## Maximum shift of a host atom and outward shift of the neighbours of point defects in crystals that contain iron

Here we look at 7 point defects in crystals that contain iron. The table shows their maximum shift of a host atom and outward shift of the neighbours. We calculated these values with PBEsol, using the unnamed code.

```
crystal    crystal structure                                                                  defect  max. shift of a host atom (Å)  mean outward shift of neighbours (Å)
Rb4FeAgF8               C2/m                              Rb vacancy (site 1 of 2), cell of 27 atoms                          0.356                                  0.16
FeCO3                   R-3c                                             C vacancy, cell of 29 atoms                          0.316                                  0.31
Al2Fe                   Fddd                                            Al vacancy, cell of 47 atoms                          0.284                                 −0.08
FeSbO4                  Cmmm                                            Fe vacancy, cell of 23 atoms                          0.217                                  0.12
MnFeP2                Pmn2_1                                      P-on-Mn antisite, cell of 32 atoms                          0.215                                  0.10
MnAlFe2                 Immm  Al vacancy, +0.75% biaxial strain in the (100) plane, cell of 31 atoms                          0.105                                 −0.10
AlFe3             Cu3Au type                                     Fe-on-Al antisite, cell of 32 atoms                          0.003                                  0.00
```

Now compare the outward shift of the neighbours with the maximum shift of a host atom. Crystals with a larger outward shift of the neighbours mostly have a larger maximum shift of a host atom as well. This is a tendency, not a strict rule. Take the P-on-Mn antisite in MnFeP2 and the Al vacancy in Al2Fe as a counterexample. Their outward shift of the neighbours values are 0.10 Å and −0.08 Å. Their maximum shift of a host atom values are 0.215 Å and 0.284 Å. So the P-on-Mn antisite in MnFeP2 has the larger outward shift of the neighbours, but its maximum shift of a host atom is smaller. Which crystal has the largest maximum shift of a host atom? The answer is the Rb vacancy in Rb4FeAgF8, with 0.356 Å. The smallest maximum shift of a host atom is found for the Fe-on-Al antisite in AlFe3, with 0.003 Å.